For this exercise, 19 crystals that contain tantalum were calculated with mBJ in VASP 6.6.1, and the table gives their minimum direct gaps. Before these calculations, the structures were relaxed with a different method, PBEsol. The mean atomic mass is not a result of the calculations. It follows directly from the chemical formula.

```
crystal    structure  minimum direct gap (eV)  mean atomic mass (u)
Li2TaNbO6       P4/m                     3.43                    38
YTaO4       I4_1/amd                     5.83                    56
KLiTaNbO6         R3                     3.70                    42
TaNbAg2O6       P4/m                     1.36                    59
TaHO3            R-3                     4.20                    46
K2TaNbO6      P4/mmm                     2.82                    45
YTaO4          P-4m2                     4.27                    56
Ta3VS10          P-4                     0.77                    65
ScTaO4         P-4m2                     4.36                    48
Ta2O5           Pmm2                     3.98                    63
TaAlO4          Pbcn                     4.76                    45
LiTaO3          R-3c                     4.76                    47
LuTaO4          P2/c                     5.57                    70
TaSbO5          P2/m                     2.56                    55
YTaGe2O6       Fm-3m                     2.22                    51
Ta2O5           Cmmm                     4.08                    63
Ta3VSe10         P-4                     0.45                    99
Ta2O5           C2/c                     4.57                    63
KLiTa2O6          R3                     4.17                    50
```

Of the crystals in the table, YTaO4 (I4_1/amd) has the largest minimum direct gap, 5.83 eV, and Ta3VSe10 the smallest, 0.45 eV. In this table, the mean atomic mass and the minimum direct gap show no clear relation. Look at YTaO4 (I4_1/amd) (mean atomic mass 56 u, minimum direct gap 5.83 eV) and TaSbO5 (mean atomic mass 55 u, minimum direct gap 2.56 eV): close in the one, clearly apart in the other.